This entry covers 9 crystals that contain silicon. Their densities of states at the Fermi level were calculated with PBEsol, using FLEUR MaX-R8.1. The geometries used here come from an earlier relaxation with PBE. The column of mean atomic mass comes from the formula, not from the calculations.

| crystal | structure | DOS at the Fermi level (states/eV per atom) | mean atomic mass (u) |
|---|---|---|---|
| SiSn | rock salt | 0.544 | 73.40 |
| NiSi2 | fluorite | 0.305 | 38.29 |
| SiSn | NiAs type | 0.512 | 73.40 |
| NiPtSi2 | Pmc2_1 | 0.240 | 77.49 |
| ZrVSi2 | Cmmm | 0.537 | 49.58 |
| PtIrSi2 | Pmn2_1 | 0.131 | 110.87 |
| VSiGe | I4mm | 0.428 | 50.55 |
| TiVSi2 | Cmmm | 0.654 | 38.74 |
| WSiGe | I4mm | 0.145 | 94.85 |

TiVSi2 has the highest density of states at the Fermi level in the table, at 0.654 states/eV per atom. PtIrSi2 has the lowest, at 0.131 states/eV per atom. In this table, the mean atomic mass tends to be lower where the density of states at the Fermi level is higher. SiSn (rock salt) has a higher density of states at the Fermi level than NiSi2, at 0.544 states/eV per atom against 0.305 states/eV per atom. Yet its mean atomic mass is higher, at 73.40 u against 38.29 u. The 3 crystals that contain vanadium have a mean density of states at the Fermi level of 0.540 states/eV per atom. The others have a mean of 0.313 states/eV per atom.